The table lists the band gap and ionisation energy of 9 films that contain cadmium, all calculated with PBE+D3(BJ) in VASP. The structures come from an earlier relaxation with PBEsol.

```
crystal          crystal structure   film  band gap (eV)  ionisation energy (eV)
SrCdSbF(100)                P4/nmm  8.9 Å          0.516                   3.019
Cd3Te2Se(100)                I-4m2  4.5 Å          1.793                   5.347
CdTe(10-10)                 P3_121  5.2 Å          0.671                   5.334
CdBiBrO2(010)               P2_1/m  6.3 Å          2.942                   5.907
Zn3Cd2S5(11-20)                R3m  5.9 Å          2.319                   6.067
ZnCd2SeS2(100)                Imm2  6.1 Å          1.858                   5.799
CdPbS2(10-10)                 R-3m  6.9 Å          1.223                   5.465
Mg4CdO5(010)                  Immm  8.7 Å          2.208                   4.960
CdZnS2(11-20)                 P3m1  7.9 Å          2.228                   6.110
```

The ionisation energy is highest for CdZnS2(11-20) and lowest for SrCdSbF(100): 6.110 eV against 3.019 eV. The band gap and the ionisation energy mostly go up together in this table. Mg4CdO5(010) and CdPbS2(10-10) break the tendency. The band gap is larger for Mg4CdO5(010) (2.208 eV, against 1.223 eV), while the ionisation energy is lower for Mg4CdO5(010) (4.960 eV, against 5.465 eV). Compare also CdBiBrO2(010) and CdZnS2(11-20): the band gap is 2.942 eV for CdBiBrO2(010) and 2.228 eV for CdZnS2(11-20), so CdBiBrO2(010) has the larger band gap. The ionisation energy, however, is lower for CdBiBrO2(010) (5.907 eV) than for CdZnS2(11-20) (6.110 eV). The 3 crystals that contain zinc have a mean ionisation energy of 5.992 eV, while the others average 5.005 eV.